Crystals that contain phosphorus: Debye temperature and Young's modulus

This table gathers 10 crystals that contain phosphorus and gives the Debye temperature and Young's modulus of each, as AM05 predicts them in VASP.

```
crystal	structure	elastic Debye temperature (K)	Young's modulus (GPa)
In4Sb3P	P-43m	214.12	59
In3Sb2P	Imm2	220.52	61
LaP	rock salt	326.34	115
Ca3Ag3AsP2	P-62m	355.46	114
GaP	wurtzite	433.96	131
HfPN3	Amm2	467.73	180
TiP	rock salt	603.74	222
TiPN3	Amm2	653.62	176
B3PN2	Imm2	1449.26	579
B3PN2	I-4m2	1452.00	583
```

No crystal here has a Young's modulus above that of B3PN2 (I-4m2), 583 GPa, and none falls below that of In4Sb3P, 59 GPa. Crystals with a higher Young's modulus mostly have a higher Debye temperature as well.

The trend does not hold for LaP and Ca3Ag3AsP2. The Young's modulus of LaP (115 GPa) exceeds that of Ca3Ag3AsP2 (114 GPa), while the Debye temperature of LaP (326.34 K) is lower than the 355.46 K of Ca3Ag3AsP2. Split the table in two: 4 crystals contain nitrogen and average a Young's modulus of 380 GPa, and the remaining ones average 117 GPa.